**Overview of elastic constant C13, elastic constant C12, shear modulus and minimum optical phonon frequency for crystals of space group R3m**

Here we collect 20 crystals of space group R3m and their elastic constant C13, elastic constant C12, shear modulus and minimum optical phonon frequency. Every value was calculated with MACE-MPA-0+D3(BJ), using MACE.

| crystal | C13 (GPa) | C12 (GPa) | shear modulus (GPa) | min. optical phonon at Γ (cm⁻¹) |
|---|---|---|---|---|
| Sc2Al2InN5 | 101.75 | 149.92 | 133 | 104.74 |
| ZnGeN2 | 75.71 | 100.11 | 75 | 113.02 |
| Li2Mg2CO | 55.70 | 49.38 | 68 | 236.45 |
| ScZn3InO6 | 86.70 | 136.38 | 45 | 55.36 |
| Al3Ga2As3P2 | 51.66 | 62.30 | 38 | 50.59 |
| Al2GaIn4P7 | 49.22 | 58.11 | 35 | 34.79 |
| CuSiAsS | 51.55 | 68.11 | 32 | 77.62 |
| Zn2Be3Cd2S7 | 50.49 | 51.60 | 30 | 29.32 |
| MgZn4S5 | 45.10 | 53.97 | 26 | 40.84 |
| Zn2Be3Cd2Se7 | 40.95 | 44.96 | 25 | 23.28 |
| In5As3P2 | 40.20 | 47.89 | 23 | 31.09 |
| Al2SeS | 13.51 | 32.31 | 22 | 74.92 |
| Ga2In2Sb3As | 30.55 | 36.09 | 21 | 32.05 |
| Sb3AsTe5S | 33.05 | 27.51 | 18 | 26.13 |
| In5SbAs4 | 34.85 | 40.25 | 18 | 24.92 |
| BiSbTeSe2 | 26.53 | 28.22 | 16 | 50.09 |
| InSe | 9.43 | 25.35 | 14 | 42.91 |
| ZnSnSe2 | 10.37 | 29.66 | 12 | 29.80 |
| In4TeSe2S | 9.82 | 20.24 | 12 | 15.39 |
| CdHgSeS | 38.39 | 41.76 | 10 | 25.06 |

There is a rough trend that the minimum optical phonon frequency is higher where the shear modulus is higher. Zn2Be3Cd2S7 and BiSbTeSe2 do not follow this. The shear modulus of Zn2Be3Cd2S7 is higher (30 GPa versus 16 GPa), but its minimum optical phonon frequency of 29.32 cm⁻¹ is lower than the 50.09 cm⁻¹ of BiSbTeSe2. Of all crystals in the table, Li2Mg2CO has the highest minimum optical phonon frequency (236.45 cm⁻¹) and In4TeSe2S the lowest minimum optical phonon frequency (15.39 cm⁻¹).